## Crystals that contain oxygen: minimum direct gap and density

The table below lists the minimum direct gap and density of 12 crystals that contain oxygen, all calculated with SCAN in VASP.

| crystal | minimum direct gap (eV) | density (g/cm³) |
|---|---|---|
| B2O3 (P3_121) | 7.552 | 2.57 |
| B2O3 (Cmc2_1) | 9.598 | 3.11 |
| KCdCClO3 (P-6m2) | 2.093 | 3.61 |
| Mg4CdO5 (I-4m2) | 2.309 | 3.83 |
| CaTiO3 (P4mm) | 3.193 | 3.87 |
| KCdCO3F (P-6m2) | 2.550 | 3.94 |
| LaSO (Cmce) | 2.423 | 5.34 |
| SrZrAl2O6 (I-42m) | 3.245 | 5.41 |
| LiInO2 (I4_1/amd) | 3.171 | 5.89 |
| SnSO (P2_13) | 0.699 | 5.90 |
| HfO2 (I4_1/amd) | 5.271 | 8.52 |
| BaHf2PbO6 (P4/mmm) | 3.939 | 9.41 |

In this table there is no clear relationship between the density and the minimum direct gap.